Computed band gap and effective electron mass for crystals of three elements

We calculated the band gap and effective electron mass of 13 crystals of three elements with PBE+D4, using VASP 6.6.1, and collected the results in this table. For the structures, we relied on a prior relaxation with PBE.

```
crystal	band gap (eV)	electron mass (mₑ)
CaMgH4 (P2_1/m)	2.35	0.779
CaClF (P4/nmm)	5.68	0.710
H4NF (P6_3mc)	5.94	0.632
KH3F4 (R-3c)	7.29	0.609
AsH4F (P6_3mc)	4.94	0.604
MgSiO3 (C2/m)	4.44	0.421
Mg4As2O9 (P-3c1)	3.06	0.369
CsRbI2 (R-3m)	3.81	0.353
Mg4CdO5 (Cm)	1.87	0.313
LiAlS2 (R3m)	1.52	0.272
AlInO3 (R3)	2.31	0.261
Al2GaN3 (P6_3mc)	3.02	0.252
Zn4CdO5 (Cm)	0.32	0.073
```

There is a general tendency here: the band gap is mostly larger where the effective electron mass is larger. CaMgH4 and AsH4F go against the trend. With 0.779 mₑ against 0.604 mₑ, CaMgH4 has the larger effective electron mass, yet its band gap of 2.35 eV is smaller than the 4.94 eV of AsH4F.

The 4 crystals that contain hydrogen have a mean effective electron mass of 0.656 mₑ, the others one of 0.336 mₑ. The effective electron mass ranges from 0.073 mₑ for Zn4CdO5 up to 0.779 mₑ for CaMgH4.